Table of minimum direct gap, electron affinity and ionisation energy, films with (11-20) faces

Listed here are 9 films with (11-20) faces together with their minimum direct gap, electron affinity and ionisation energy, each calculated with rSCAN in GPAW 26.7.0. The structures used here are those obtained from a relaxation with PBE.

```
crystal           crystal structure    film  minimum direct gap (eV)  electron affinity (eV)  ionisation energy (eV)
BeTe(11-20)                wurtzite  14.0 Å                     2.65                     3.1                     5.6
CaGa2Sb2(11-20)                R-3m   4.4 Å                     1.22                     3.5                     4.5
Cd2TeS(11-20)                   R3m   4.4 Å                     2.36                     3.6                     6.0
ZnCdSe2(11-20)                  R3m   4.2 Å                     2.45                     3.7                     6.1
Ga3AsP2(11-20)                 P3m1   7.9 Å                     1.84                     4.1                     5.6
AlGa2SbP2(11-20)               P3m1   8.1 Å                     1.50                     4.1                     5.3
SnGeSiC(11-20)                  R3m   7.5 Å                     0.43                     4.4                     4.7
Ga2AsN(11-20)                  P3m1   7.3 Å                     0.76                     4.5                     5.3
AlB2SbP2(11-20)                P3m1   7.2 Å                     0.82                     4.6                     5.1
```

A larger minimum direct gap generally goes together with a higher ionisation energy in this table. CaGa2Sb2(11-20) and Ga2AsN(11-20) run against this tendency. CaGa2Sb2(11-20) has the larger minimum direct gap of the two (1.22 eV against 0.76 eV), yet its ionisation energy is lower (4.5 eV against 5.3 eV).